### Ruthenium-doped crystals: distance to the site's neighbours and change in volume per atom

The table lists 18 ruthenium-doped crystals with their distance to the site's neighbours and change in volume per atom. All values were calculated with PET-OMat-S in UPET.

```
crystal     crystal structure                                                                 defect  mean distance to neighbours (Å)  change in volume (%)
NaRhO2                   R-3m  Ru-doped, +0.75% biaxial strain in the (0001) plane, cell of 28 atoms                            2.085                 0.069
Co3NiSi8                 Cmmm                                             Ru-doped, cell of 24 atoms                            2.414                 3.431
Cu2ZnSnSe4                I-4                                             Ru-doped, cell of 32 atoms                            2.398                −2.267
PbSe                rock salt                                             Ru-doped, cell of 54 atoms                            2.616                −1.997
Rh                        fcc                                             Ru-doped, cell of 27 atoms                            2.687                −0.089
Zn11Ir2                 I-43m                                             Ru-doped, cell of 26 atoms                            2.668                 0.175
Co3PdSi4                   R3                                             Ru-doped, cell of 32 atoms                            2.643                 1.229
ZnTe              zinc blende                                             Ru-doped, cell of 32 atoms                            2.600                −0.208
LiGa2Ni               Heusler                                             Ru-doped, cell of 32 atoms                            2.604                 1.607
InN                  wurtzite                                             Ru-doped, cell of 48 atoms                            1.983                −0.497
LiAsF6                    R-3                                             Ru-doped, cell of 32 atoms                            1.886                 2.470
PaIr3                  P4/mmm    Ru-doped, +2.4% biaxial strain in the (001) plane, cell of 32 atoms                            2.895                 0.008
TaCrO4                   Cmmm                                             Ru-doped, cell of 24 atoms                            1.993                −1.429
TiNbO4                   Pmma                                             Ru-doped, cell of 24 atoms                            2.087                −1.399
Al7InAs2P6                 C2                                             Ru-doped, cell of 32 atoms                            2.334                −0.512
CaFe2As2               I4/mmm                                             Ru-doped, cell of 25 atoms                            2.404                 1.397
MgRh2O4                spinel                                             Ru-doped, cell of 28 atoms                            2.076                −0.051
HfN                 rock salt                                             Ru-doped, cell of 32 atoms                            2.324                −0.256
```

Ru-doped PaIr3 has the largest distance to the site's neighbours in the table, at 2.895 Å. Ru-doped LiAsF6 has the smallest distance to the site's neighbours, at 1.886 Å. These crystals show no clear relation between change in volume per atom and distance to the site's neighbours.